## Computed distance to the site's neighbours, change in volume per atom and substitution energy for a set of tantalum-doped crystals that contain silicon

The table below collects the distance to the site's neighbours, change in volume per atom and substitution energy for 14 tantalum-doped crystals that contain silicon. Every value comes from a PET-OMat-S calculation carried out in UPET.

```
crystal,crystal structure,defect,mean distance to neighbours (Å),change in volume (%),substitution energy (eV)
W2MoSi6,C222,"Ta-doped, cell of 36 atoms",2.6520,0.61,-0.56
NbSiC2,P6_3mc,"Ta-doped, cell of 32 atoms",2.0894,-0.05,-0.23
HfCoSi,half-Heusler,"Ta-doped, cell of 24 atoms",2.4395,-1.12,-0.16
NbSi2,P6_422,"Ta-doped, cell of 27 atoms",2.7201,-0.09,0.19
Ti4Si7Ge,C2,"Ta-doped, cell of 24 atoms",2.8699,0.47,0.24
Zr5Si3,P6_3/mcm,"Ta-doped, cell of 32 atoms",2.7763,-0.94,0.25
Cr2MoSi6,C222,"Ta-doped, cell of 36 atoms",2.6017,0.79,0.30
TiSi2C3,P3m1,"Ta-doped, cell of 48 atoms",2.0308,0.36,0.39
HfTi3Si4,Pm,"Ta-doped, cell of 32 atoms",2.6730,-0.88,0.59
TiVSiGe,Pmm2,"Ta-doped, cell of 32 atoms",2.8142,0.45,0.61
TiNiSi2,P4/mmm,"Ta-doped, cell of 32 atoms",2.6664,0.76,0.91
ZrCoNiSi2,I-4m2,"Ta-doped, cell of 25 atoms",2.9624,-1.31,1.55
ZrHfSiGeO8,I-4,"Ta-doped, cell of 48 atoms",2.1429,-1.00,2.08
NiSi2,fluorite,"Ta-doped, cell of 24 atoms",2.5602,4.41,2.51
```

Of all entries, Ta-doped ZrCoNiSi2 has the largest distance to the site's neighbours, at 2.9624 Å, while Ta-doped TiSi2C3 has the smallest distance to the site's neighbours, at 2.0308 Å. No clear trend connects the distance to the site's neighbours with the change in volume per atom here.

Every defect is treated as neutral, and its energy is given for the exchange of atoms with the pure elements.